Point defects in crystals that contain molybdenum: distance to the site's neighbours and maximum gap near the Fermi level

For 14 point defects in crystals that contain molybdenum, the table gives the distance to the site's neighbours and maximum gap near the Fermi level. These are calculated values, obtained with r2SCAN+D3(BJ) in VASP.

```
crystal    crystal structure                      defect  mean distance to neighbours (Å)  max. gap near the Fermi level (eV)
WMo3S8                  Pmm2  As-doped, cell of 24 atoms                           2.5183                                 0.6
Mo4Se5S3                  Cm   W-doped, cell of 24 atoms                           2.4988                                 1.0
Mo2SeS3               P2_1/m                     16.7% P                           2.3921                                 0.2
WMo3Se5S3               P3m1  Sb-doped, cell of 36 atoms                           2.7272                                 0.6
W2Mo2Se7S                 Pm   P-doped, cell of 24 atoms                           2.3899                                 0.6
MoSeS                  P-6m2  Ta-doped, cell of 24 atoms                           2.4438                                 0.7
MoS2                P6_3/mmc   V-doped, cell of 24 atoms                           2.3460                                 0.6
MoSe2               P6_3/mmc  Re-doped, cell of 24 atoms                           2.5089                                 0.7
WMo3Se3S5                 Pm  As-doped, cell of 24 atoms                           2.5304                                 0.7
WMoSe2S2                P3m1  As-doped, cell of 24 atoms                           2.5268                                 0.8
WMoS4                  P-6m2   V-doped, cell of 24 atoms                           2.3529                                 0.9
Mo2Se3S                 P3m1                    8.33% As                           2.5071                                 0.3
Mo2TeSe2S               P3m1  Sb-doped, cell of 24 atoms                           2.7346                                 0.3
W3MoS8                 P-6m2                    11.1% Ta                           2.4359                                 0.5
```

Of all the crystals in the table, Sb-doped Mo2TeSe2S has the largest distance to the site's neighbours, 2.7346 Å, and V-doped MoS2 the smallest, 2.3460 Å. We find no clear connection between the maximum gap near the Fermi level and the distance to the site's neighbours of these crystals. The mean distance to the site's neighbours is 2.5260 Å for the 10 crystals that contain selenium and 2.4133 Å for all the others.